This entry collects the substitution energy and change in volume per atom of 11 point defects in crystals that contain aluminium. The values are results of r2SCAN calculations performed with the unnamed plane-wave code.

\begin{tabular}{lrrrr}
\hline
crystal & crystal structure & defect & substitution energy (eV) & change in volume (\%) \\
\hline
YScAlInO6 & R3 & Zn-doped, cell of 40 atoms & 6.28 & 1.61 \\
Al4CuPt3 & R3 & Au-doped, cell of 32 atoms & -0.08 & 1.14 \\
Al2Ru & Fddd & In-doped, cell of 48 atoms & 1.68 & 1.07 \\
TiAl3 & Cu3Au type & Hf-doped, cell of 32 atoms & 0.08 & 1.06 \\
AlGaIn3Sb5 & R3m & Pb-doped, cell of 40 atoms & 1.07 & 1.03 \\
Ti3Mn8Al & P3m1 & Hf-doped, cell of 36 atoms & 0.21 & 1.00 \\
Al4SbAs2P & P-42m & Se-doped, cell of 32 atoms & 0.60 & 0.68 \\
AlAs & NiAs type & Si-doped, cell of 72 atoms & 1.61 & 0.03 \\
TiNbAl2Ru4 & R-3m & Ge-doped, cell of 32 atoms & 0.28 & -0.01 \\
Al3Ni2 & P-3m1 & Co-doped, cell of 45 atoms & 0.55 & -0.09 \\
AlGa2AsP2 & P3m1 & Si-doped, cell of 24 atoms & 1.83 & -0.15 \\
\hline
\end{tabular}

Comparison of the substitution energy with the change in volume per atom reveals no consistent tendency in either direction. The values of substitution energy lie between -0.08 eV, found for Au-doped Al4CuPt3, and 6.28 eV, found for Zn-doped YScAlInO6.